Density, mean nearest-neighbour distance and formation energy of crystals of space group Pnnm

Listed here are 8 crystals of space group Pnnm together with their density, mean nearest-neighbour distance and formation energy, which were obtained from PET-OMat-S calculations in UPET.

```json
[
  {"crystal": "OsP2", "density (g/cm³)": 9.3, "mean nearest-neighbour distance (Å)": 2.2974, "formation energy (eV/atom)": -0.5212},
  {"crystal": "RhTe2", "density (g/cm³)": 8.1, "mean nearest-neighbour distance (Å)": 2.6788, "formation energy (eV/atom)": -0.4080},
  {"crystal": "CuPtSn2", "density (g/cm³)": 10.3, "mean nearest-neighbour distance (Å)": 2.6599, "formation energy (eV/atom)": -0.3412},
  {"crystal": "CoNiAs2", "density (g/cm³)": 7.9, "mean nearest-neighbour distance (Å)": 2.4156, "formation energy (eV/atom)": -0.2597},
  {"crystal": "FeB4", "density (g/cm³)": 4.6, "mean nearest-neighbour distance (Å)": 1.7629, "formation energy (eV/atom)": -0.1764},
  {"crystal": "NiCuGe2", "density (g/cm³)": 7.5, "mean nearest-neighbour distance (Å)": 2.4610, "formation energy (eV/atom)": -0.0897},
  {"crystal": "RuB4", "density (g/cm³)": 5.8, "mean nearest-neighbour distance (Å)": 1.8033, "formation energy (eV/atom)": -0.0026},
  {"crystal": "In2B", "density (g/cm³)": 6.8, "mean nearest-neighbour distance (Å)": 2.4361, "formation energy (eV/atom)": 0.6105}
]
```

The lowest formation energy is found for OsP2 (-0.5212 eV/atom), the highest formation energy for In2B (0.6105 eV/atom). In most cases, a higher density goes together with a lower formation energy.

This does not hold for In2B compared with FeB4. With a higher density, 6.8 g/cm³ versus 4.6 g/cm³, In2B nonetheless has a higher formation energy, 0.6105 eV/atom versus -0.1764 eV/atom. Averaged over the 3 entries that contain boron, the formation energy is 0.1438 eV/atom, whereas the remaining crystals average -0.3240 eV/atom.